## Crystals of four elements: refractive index at 193 nm and refractive index at 589 nm

The following table gathers the refractive index at 193 nm and refractive index at 589 nm of 12 crystals of four elements. All values come from calculations with r2SCAN (shifted to the PBE0 gap), carried out in VASP 6.6.1.

| crystal | refractive index at 193 nm | refractive index at 589 nm |
|---|---|---|
| MgPb2SeS2 (I4/mmm) | 1.6 | 3.25 |
| ScAg2BiS4 (P2/m) | 1.7 | 3.21 |
| ScAg2SbS4 (P2/m) | 1.7 | 3.54 |
| ScAg2AsS4 (P2/m) | 1.7 | 3.82 |
| MgAg2SnSe4 (I-4) | 2.2 | 2.77 |
| MgAg2GeSe4 (I-4) | 2.3 | 2.65 |
| LaScAl2O6 (P-3m1) | 2.3 | 1.87 |
| ScInAg2S4 (P2/m) | 2.5 | 2.49 |
| YScC3N6 (Cm) | 2.5 | 2.13 |
| GaInAg2S4 (I-42m) | 2.8 | 2.55 |
| Li2GaInS4 (I-42m) | 2.8 | 2.15 |
| GaInCu2S4 (I-42m) | 3.0 | 2.77 |

We can see a general tendency here: where the refractive index at 589 nm is higher, the refractive index at 193 nm is mostly lower. The tendency does not hold for GaInCu2S4 and LaScAl2O6. With a higher refractive index at 589 nm (2.77 against 1.87), GaInCu2S4 still has a higher refractive index at 193 nm (3.0 against 2.3). In the series ScAg2AsS4 3.82, ScAg2SbS4 3.54, ScAg2BiS4 3.21, only one element changes, moving down a group of the periodic table, and the refractive index at 589 nm falls at every step.